This update covers 12 crystals of space group Pmn2_1 that contain arsenic, with the lattice parameter a and density of each calculated with PBE in the unnamed code.

| crystal | a (Å) | density (g/cm³) |
|---|---|---|
| CuAgAs2Te2 | 4.29 | 5.779 |
| AlInAs2 | 4.20 | 4.605 |
| CuAgAs2Se2 | 4.06 | 5.474 |
| CuAgAs2S2 | 3.89 | 4.871 |
| AlBAs2 | 3.68 | 4.255 |
| AlNi2As | 3.53 | 6.721 |
| GaNi2As | 3.47 | 7.872 |
| Ni2SiAs | 3.46 | 6.885 |
| InNi2As | 3.43 | 8.261 |
| GaCoCuAs | 3.36 | 7.784 |
| FeMoAs2 | 3.35 | 8.120 |
| AlCoCuAs | 3.18 | 6.673 |

As a rough rule here, the larger the lattice parameter a, the lower the density. A case that breaks the pattern is CuAgAs2Te2 next to AlBAs2. Its lattice parameter a is larger, 4.29 Å compared with 3.68 Å, and still its density is higher, 5.779 g/cm³ compared with 4.255 g/cm³. Averaged over the 3 crystals that contain silver, the lattice parameter a is 4.08 Å. The other crystals average 3.52 Å.